The quasiparticle mass enhancement, Sommerfeld coefficient and maximum instantaneous d-shell moment of crystals of space group I4/mcm

Using PBEsol+DMFT calculations run in w2dynamics 1.1.5 on the bands of Quantum ESPRESSO 7.5, the quasiparticle mass enhancement, Sommerfeld coefficient and maximum instantaneous d-shell moment were determined for 14 crystals of space group I4/mcm. The results are shown below. The geometries were taken from an earlier relaxation with r2SCAN. DMFT describes the paramagnet at 600 K.

```
crystal  mass enhancement  Sommerfeld coefficient γ (mJ/(K²·mol of atoms))  max. instantaneous moment of a d shell (μB)
SrRuO3               2.57                                             7.83                                        1.845
Mn2C                 2.30                                             8.53                                        2.263
Mn2Al                1.86                                             4.91                                        2.148
VCdO3                1.80                                             2.14                                        1.580
Mn2B                 1.46                                             2.46                                        1.976
Cr2C                 1.25                                             2.56                                        1.889
Ti2Ni                1.25                                             3.77                                        1.675
Cr2B                 1.24                                             2.62                                        1.910
Hf2Co                1.12                                             2.83                                        1.433
Ta2Co                1.08                                             1.96                                        1.435
Ta2Ni                1.05                                             2.65                                        1.083
Hf2Ni                1.04                                             2.05                                        1.043
Al5Ni                1.03                                             0.48                                        0.969
Al5Ru                1.03                                             1.13                                        1.353
```

The 3 crystals that contain manganese have a mean quasiparticle mass enhancement of 1.87, while the mean for the remaining crystals is 1.31. In these crystals, a larger quasiparticle mass enhancement generally goes along with a larger maximum instantaneous d-shell moment. The trend does not hold for every pair. For VCdO3 the quasiparticle mass enhancement is 1.80, larger than the 1.24 of Cr2B, but the maximum instantaneous d-shell moment of VCdO3 is 1.580 μB, which is smaller than the 1.910 μB found for Cr2B.